# Computed work function and density of states near the Fermi level for sheets that contain tungsten

This table covers 6 sheets that contain tungsten. Its columns give the work function and density of states near the Fermi level, computed with optB86b-vdW using VASP 6.6.1. The atoms were not relaxed in these runs. That step had been done before, with PBE+D3(BJ).

```
crystal           form  work function (eV)  DOS within 0.2 eV of the Fermi level (states/eV per atom)
NbWSn2S8  single layer                6.07                                                       0.38
TaWS4         2 layers                6.03                                                       0.45
TaW3S8        2 layers                5.88                                                       0.31
WMoTe4        3 layers                4.59                                                       0.26
WTe2      single layer                4.54                                                       0.17
W4Te7Se       2 layers                4.47                                                       0.22
```

The work function and the density of states near the Fermi level tend to move together. A larger work function usually comes with a higher density of states near the Fermi level. There can be exceptions. Not every pair follows this. For NbWSn2S8, the work function is 6.07 eV, above the 6.03 eV of TaWS4. But the density of states near the Fermi level of NbWSn2S8 is 0.38 states/eV per atom, which is lower than the 0.45 states/eV per atom of TaWS4. NbWSn2S8 has the largest work function here, 6.07 eV. W4Te7Se has the smallest, 4.47 eV.